Poisson's ratio, volume per atom, refractive index and longitudinal speed of sound in crystals of space group Pm-3m, computed values

For 6 crystals of space group Pm-3m, Poisson's ratio, volume per atom, refractive index and longitudinal speed of sound were computed using PBE in Quantum ESPRESSO, and the results are collected below.

```
crystal  Poisson's ratio  volume per atom (Å³)  long-wavelength refractive index  longitudinal speed of sound (km/s)
Mg3ZnO4             0.23                 9.773                               1.9                                8.22
Li8SeO3             0.28                10.608                               1.9                                6.36
Na4HCl3             0.24                21.876                               1.6                                4.73
Cd3PbF8             0.38                14.729                               1.8                                4.19
CdPb3F8             0.36                16.785                               1.8                                3.72
Na4Br3F             0.25                24.805                               1.6                                3.62
```

Of all entries, Na4Br3F has the largest volume per atom (24.805 Å³) and Mg3ZnO4 the smallest (9.773 Å³). A higher refractive index tends to come with a smaller volume per atom in this set.